I used the unnamed code with r2SCAN to calculate the density of states near the Fermi level, volume per atom and maximum atomic spin moment of the 9 crystals that contain cobalt in this table.

```
crystal            DOS within 0.2 eV of the Fermi level (states/eV per atom)  volume per atom (Å³)  max. spin moment of an atom (μB)
CrCo2Si (Heusler)                                                       0.45                 10.91                              2.05
Ba2CoMoO6 (Fm-3m)                                                       0.46                 13.07                              2.65
FeCo3Ge (Cmcm)                                                          0.53                 11.46                              3.05
CoNiSe2 (R-3m)                                                          0.65                 18.06                              0.78
CoW (CsCl type)                                                         0.66                 13.49                              1.84
Fe2CoGe (F-43m)                                                         0.67                 11.53                              2.86
V2Co4Si3Ge (Amm2)                                                       0.74                 12.86                              2.11
Co3As (Pm-3n)                                                           0.89                 11.67                              1.71
NbCoCu (Imma)                                                           0.93                 13.33                              1.69
```

On the whole, the volume per atom is smaller where the maximum atomic spin moment is larger. An exception is Ba2CoMoO6: its maximum atomic spin moment is larger than that of CrCo2Si (2.65 μB against 2.05 μB), yet its volume per atom is larger (13.07 Å³ against 10.91 Å³). CoNiSe2 has the largest volume per atom in the table, 18.06 Å³, and CrCo2Si has the smallest volume per atom, 10.91 Å³.